On the band gap and mean nearest-neighbour distance of crystals that contain selenium

Here we turn to 17 crystals that contain selenium. Their band gap and mean nearest-neighbour distance, as listed in the table, come from calculations with r2SCAN performed in the unnamed code.

| crystal | structure | band gap (eV) | mean nearest-neighbour distance (Å) |
|---|---|---|---|
| CdCu2SiSeS3 | Cm | 1.243 | 2.25 |
| Hf4TeSe2S5 | Cm | 0.316 | 2.60 |
| Sn4Se3S | Pmmm | 0.000 | 2.96 |
| Pb6SeS5 | P-6m2 | 1.597 | 2.92 |
| ZrTiSe4 | Pmmn | 0.344 | 2.55 |
| TaNbV2Se8 | P-1 | 0.000 | 2.53 |
| Sn3PbSeS3 | Pm-3m | 0.000 | 2.95 |
| GaSe | Pnnm | 1.513 | 2.45 |
| Pb6Te3Se2S | Pmm2 | 0.687 | 3.07 |
| ZnCd3Te2Se2 | Fmm2 | 0.990 | 2.60 |
| Hf2Si2SeS | P4mm | 0.000 | 2.62 |
| Zn5Hg2Te6Se | Imm2 | 0.805 | 2.62 |
| Co2NiSe4 | spinel | 0.000 | 2.31 |
| GaInSe3 | R32 | 0.000 | 2.62 |
| NiCuSe2 | P3m1 | 0.000 | 2.34 |
| Cu2SiSe3 | Cc | 0.685 | 2.32 |
| MgZnSe2 | P3m1 | 2.243 | 2.49 |

Ordering the crystals by band gap does not bring any clear order into their values of mean nearest-neighbour distance. No crystal in the table exceeds Pb6Te3Se2S in mean nearest-neighbour distance (3.07 Å), and none falls below CdCu2SiSeS3 (2.25 Å). It should be kept in mind that calculations like these cannot tell whether all of the crystals can be made. Several exist only on paper.